I calculated the maximum atomic spin moment and band gap of 8 crystals that contain chromium with LDA, running CP2K 2026.2, and set out the values in the table below. The atomic positions and cell shapes are those obtained by an earlier relaxation with r2SCAN.

| crystal | max. spin moment of an atom (μB) | band gap (eV) |
|---|---|---|
| Ti2CrN3 (P-3m1) | 2.517 | 0.0 |
| ZnCr2O4 (spinel) | 3.031 | 0.8 |
| MgCr2O4 (I4_1/amd) | 2.925 | 1.2 |
| Y3CrO6 (P-62m) | 0.000 | 0.0 |
| Cr2CoO4 (spinel) | 0.000 | 0.0 |
| Na3CrBr6 (P-31c) | 3.256 | 1.5 |
| Na3CrI6 (P-31c) | 3.434 | 1.2 |
| CrCuS2 (R3m) | 3.174 | 0.2 |

I find that maximum atomic spin moment and band gap tend to rise together: where the maximum atomic spin moment is larger, the band gap is usually larger as well. I note an exception in CrCuS2 and MgCr2O4. Although CrCuS2 has a larger maximum atomic spin moment (3.174 μB) than MgCr2O4 (2.925 μB), its band gap of 0.2 eV is smaller than the 1.2 eV found for MgCr2O4.